Films with (010) faces: mean nearest-neighbour distance, band gap and electron affinity

The mean nearest-neighbour distance, band gap and electron affinity of 13 films with (010) faces are given in the table below. None of these values is measured: each was calculated with PBE in the unnamed plane-wave code.

| crystal | crystal structure | film | mean nearest-neighbour distance (Å) | band gap (eV) | electron affinity (eV) |
|---|---|---|---|---|---|
| AlTlAsP(010) | Pm | 18.7 Å | 2.47 | 0.58 | 4.40 |
| Na3ScCl6(010) | P2_1/c | 10.8 Å | 2.55 | 3.38 | 3.68 |
| TaAlN2O(010) | Cc | 6.1 Å | 1.80 | 1.26 | 3.72 |
| Zn2Cd3S5(010) | Cm | 8.1 Å | 2.39 | 1.88 | 4.16 |
| Ta2O5(010) | Pmmn | 6.6 Å | 1.93 | 2.03 | 3.59 |
| Ba3P4(010) | Fdd2 | 9.2 Å | 2.65 | 0.60 | 2.16 |
| AlGaInAs3(010) | Imm2 | 4.2 Å | 2.46 | 1.35 | 3.86 |
| Al2InAs3(010) | Imm2 | 6.2 Å | 2.50 | 0.24 | 4.93 |
| Ga2InAs3(010) | Imm2 | 18.7 Å | 2.51 | 0.45 | 4.41 |
| Ag2S(010) | Cmcm | 11.1 Å | 2.42 | 1.39 | 4.13 |
| YTaO4(010) | P2/c | 16.6 Å | 1.97 | 4.14 | 3.39 |
| Nb2Se3(010) | P2_1/m | 5.2 Å | 2.53 | 0.30 | 4.41 |
| ScAlIn2N4(010) | Cm | 3.4 Å | 1.92 | 1.63 | 3.30 |

Al2InAs3(010) comes out with the largest electron affinity in the table, 4.93 eV, whilst Ba3P4(010) has the smallest electron affinity, 2.16 eV. The data suggest that the band gap tends to decrease as the electron affinity increases, even if not every crystal follows this. One exception concerns Zn2Cd3S5(010) and Ba3P4(010). The electron affinity is larger for Zn2Cd3S5(010) (4.16 eV) than for Ba3P4(010) (2.16 eV), while the band gap of Zn2Cd3S5(010), at 1.88 eV, is larger than that of Ba3P4(010), at 0.60 eV. Another case that does not fit is Na3ScCl6(010) against ScAlIn2N4(010). Although Na3ScCl6(010) has the larger electron affinity, at 3.68 eV rather than 3.30 eV, its band gap of 3.38 eV is larger than the 1.63 eV calculated for ScAlIn2N4(010). With nearly equal electron affinity, 3.68 eV for Na3ScCl6(010) and 3.72 eV for TaAlN2O(010), the two crystals still have a clearly different band gap, 3.38 eV and 1.26 eV.